The table below lists the density of states near the Fermi level and formation energy of 15 crystals that contain zirconium, all calculated with r2SCAN+SOC in the unnamed plane-wave code.

| crystal | structure | DOS within 0.2 eV of the Fermi level (states/eV per atom) | formation energy (eV/atom) |
|---|---|---|---|
| Zr2Nb4C3 | P-3m1 | 0.766 | -0.622 |
| Zr2Ta2CN | P3m1 | 0.546 | -0.934 |
| Zr2WSi2 | P4/mbm | 0.272 | -0.776 |
| ZrPt8 | I4/mmm | 0.881 | -0.511 |
| ZrHf2WN4 | P3m1 | 0.320 | -1.357 |
| ZrNbN2 | P-6m2 | 0.374 | -1.570 |
| Zr3Mo2 | R-3m | 0.937 | -0.022 |
| ZrTaSi | Fmmm | 0.528 | -0.715 |
| Zr4CN2 | I4/mmm | 0.494 | -1.445 |
| ZrHf2C3 | I4/mmm | 0.120 | -1.113 |
| ZrHf3N4 | I4/mmm | 0.294 | -1.892 |
| Zr2AlSi2 | Immm | 0.418 | -0.798 |
| ZrN | rock salt | 0.324 | -1.942 |
| Zr2TaWN2 | P4mm | 0.791 | -0.536 |
| ZrTaVN3 | P-6 | 0.355 | -1.279 |

Looking at the formation energy, the values span from -1.942 eV/atom for ZrN to -0.022 eV/atom for Zr3Mo2. On the whole, the density of states near the Fermi level follows the formation energy: where the formation energy is higher, the density of states near the Fermi level tends to be higher too. Zr2WSi2 and Zr4CN2 break the pattern: Zr2WSi2 has the higher formation energy of the two (-0.776 eV/atom versus -1.445 eV/atom), and still its density of states near the Fermi level (0.272 states/eV per atom) is lower than that of Zr4CN2 (0.494 states/eV per atom). Taken as a group, the 8 crystals that contain nitrogen have a mean formation energy of -1.369 eV/atom, the others one of -0.651 eV/atom.